Calculated density and volume per atom for crystals that contain oxygen

The values of density and volume per atom below were calculated, not measured. They cover 20 crystals that contain oxygen and were obtained with PBEsol in VASP 6.6.1. Unlike the other columns, the mean atomic mass follows from the formula and was not calculated.

```
crystal	density (g/cm³)	volume per atom (Å³)	mean atomic mass (u)
SiO2 (P6_222)	2.40	13.8	20
RbH3O2 (P-3m1)	3.25	10.3	20
Au2SnO3 (P-3m1)	10.32	15.0	93
Li3ClO (Pm-3m)	2.12	11.3	14
Y2Hf3O9 (P1)	8.46	12.0	61
HfO2 (P4_2/nmc)	10.81	10.8	70
CuO (NiAs type)	7.15	9.2	40
GeBi2O4 (P-42m)	6.99	18.8	79
Ta2O5 (Pmmm)	8.03	13.1	63
LiH3O2 (Imm2)	1.65	7.0	7
CuO (R-3m)	7.26	9.1	40
NaCrO2 (R-3m)	4.38	10.1	27
ZnO (Cmcm)	6.33	10.7	41
PbO (CsCl type)	11.77	15.8	112
Ba2TiO4 (P4/mmm)	4.37	21.0	55
Zr3O (P6_322)	6.91	17.4	72
La2Hf2O7 (Fd-3m)	8.14	13.8	68
Sr2TiSnO6 (P4/mmm)	5.76	12.6	44
Ba2OsTeO6 (I4/m)	7.98	14.3	69
Mg2H2O3 (P-3m1)	2.79	8.4	14
```

Sorting by the mean atomic mass roughly sorts the crystals by the volume per atom as well, in the same direction. One exception involves HfO2 and SiO2. Of the two, HfO2 has the higher mean atomic mass, 70 u to 20 u. Its volume per atom, at 10.8 Å³, is smaller than the 13.8 Å³ of SiO2.

CuO (NiAs type) likewise runs against the tendency when compared with Li3ClO. The mean atomic mass of CuO (NiAs type) is 40 u, which is higher than the 14 u of Li3ClO. Its volume per atom, however, is 9.2 Å³ and thus smaller than 11.3 Å³. The largest volume per atom belongs to Ba2TiO4. The smallest belongs to LiH3O2. The mean volume per atom is 8.6 Å³ among the 3 crystals that contain hydrogen. It is 13.5 Å³ among the others.